For 13 crystals of space group I4mm, I calculated the formation energy, mean nearest-neighbour distance and density with MACE-MPA-0 in MACE, and the results are in the table below. As for the mean atomic mass, that is taken from the formula rather than calculated.

| crystal | mean atomic mass (u) | formation energy (eV/atom) | mean nearest-neighbour distance (Å) | density (g/cm³) |
|---|---|---|---|---|
| Ge5Te2SeS2 | 76 | -0.1414 | 2.65 | 5.23 |
| SrLaScO4 | 48 | -3.4132 | 2.16 | 5.37 |
| TaW2MoSi6Ge2 | 80 | -0.3033 | 2.62 | 9.40 |
| CaYAlO4 | 31 | -3.3407 | 2.00 | 4.54 |
| BaNi2SbAs | 90 | -0.5747 | 2.63 | 6.82 |
| Hf3VCN3 | 80 | -1.4460 | 2.22 | 11.77 |
| BaTi4Pb3O12 | 57 | -2.6680 | 2.01 | 6.53 |
| ZrTi5CrN7 | 34 | -1.5428 | 2.07 | 5.72 |
| SrHfCuO4 | 56 | -2.5194 | 2.07 | 7.35 |
| CaCuSnO4 | 41 | -1.6804 | 2.07 | 5.58 |
| Ca4BiPO | 59 | -1.6269 | 2.59 | 3.94 |
| KNa2LiO2 | 21 | -1.3380 | 2.15 | 1.99 |
| SrAuSi3 | 74 | -0.3664 | 2.68 | 6.18 |

In terms of mean nearest-neighbour distance, the range runs from 2.00 Å for CaYAlO4 up to 2.68 Å for SrAuSi3. On the whole, the formation energy rises with the mean nearest-neighbour distance in this table. Compare SrLaScO4 with ZrTi5CrN7. The mean nearest-neighbour distance of SrLaScO4 is larger (2.16 Å against 2.07 Å), and still its formation energy of -3.4132 eV/atom is lower than that of ZrTi5CrN7, which is -1.5428 eV/atom. Although SrLaScO4 and KNa2LiO2 are nearly matched in mean nearest-neighbour distance (2.16 Å and 2.15 Å), their formation energy is quite different, -3.4132 eV/atom for SrLaScO4 and -1.3380 eV/atom for KNa2LiO2.